**Computed change in volume per atom, substitution energy and distance to the site's neighbours of selected germanium-doped crystals**

Here we collect calculated change in volume per atom, substitution energy and distance to the site's neighbours for 8 germanium-doped crystals. The calculations used PBEsol and were run in VASP 6.6.1.

| crystal | crystal structure | defect | change in volume (%) | substitution energy (eV) | mean distance to neighbours (Å) |
|---|---|---|---|---|---|
| LiAl4Cu3O8 | C2 | Ge-doped, cell of 32 atoms | 1.654 | 4.92 | 1.806 |
| GaHO2 | Pmn2_1 | Ge-doped, cell of 32 atoms | 2.419 | 2.43 | 2.058 |
| Na9Sb2P | Immm | Ge-doped, cell of 24 atoms | -0.986 | 1.97 | 3.367 |
| Na3Bi | Fm-3m | Ge-doped, cell of 32 atoms | -1.170 | 1.72 | 3.183 |
| In3AsP2 | Pmm2 | Ge-doped, cell of 24 atoms | 0.124 | 1.22 | 2.604 |
| Ga2InAs3 | Imm2 | Ge-doped, cell of 30 atoms | -0.028 | 1.06 | 2.469 |
| PtBi2 | P31m | Ge-doped, cell of 27 atoms | -0.710 | 0.24 | 2.528 |
| BaSrSi4 | P2/m | Ge-doped, cell of 24 atoms | 0.620 | -0.13 | 2.475 |

Crystals with a larger distance to the site's neighbours mostly have a smaller change in volume per atom, though this is a tendency and not a strict rule. Ge-doped GaHO2 and Ge-doped LiAl4Cu3O8 go against this trend. Ge-doped GaHO2 has the larger distance to the site's neighbours of the two (2.058 Å against 1.806 Å), yet its change in volume per atom (2.419 %) is larger than that of Ge-doped LiAl4Cu3O8 (1.654 %). Ge-doped GaHO2 has the largest change in volume per atom in the table (2.419 %), and Ge-doped Na3Bi the smallest (-1.170 %).